## A table of formation energy and band gap for crystals of space group P-1

The 13 crystals of space group P-1 in the table were treated with LDA in VASP, and their formation energy and band gap are given as calculated. Whether every crystal listed here can actually be made is not settled by such calculations, and some are known only on paper.

| crystal | formation energy (eV/atom) | band gap (eV) |
|---|---|---|
| Ca4HfSn3O12 | -2.9684 | 3.44 |
| VCdAsO6 | -1.9274 | 1.29 |
| Sc2TaNbO8 | -3.5468 | 3.71 |
| WSe3 | -0.0851 | 0.00 |
| TaVCdO6 | -2.5814 | 2.11 |
| Si5Pb | 0.2094 | 0.00 |
| Sn3Se2S4 | -0.4681 | 0.70 |
| ZrHfSiGeO8 | -3.1213 | 1.44 |
| VCdBiO6 | -1.7129 | 0.68 |
| Pb2SeS | -0.5660 | 0.00 |
| Al5Cu2 | -0.0951 | 0.00 |
| HfWSiGeO8 | -2.7716 | 0.00 |
| KLi4NbO5 | -2.5642 | 4.06 |

With a formation energy of -2.5814 eV/atom, TaVCdO6 nearly matches KLi4NbO5 at -2.5642 eV/atom, yet the band gap differs markedly, 2.11 eV against 4.06 eV. Ordered by formation energy, the crystals fall roughly into the reverse order of band gap. Compared with HfWSiGeO8, Sn3Se2S4 has a higher formation energy (-0.4681 eV/atom against -2.7716 eV/atom) but a larger band gap (0.70 eV against 0.00 eV), contrary to the trend. A mean band gap of 2.09 eV is found for the 8 crystals that contain oxygen, compared with 0.14 eV for all others.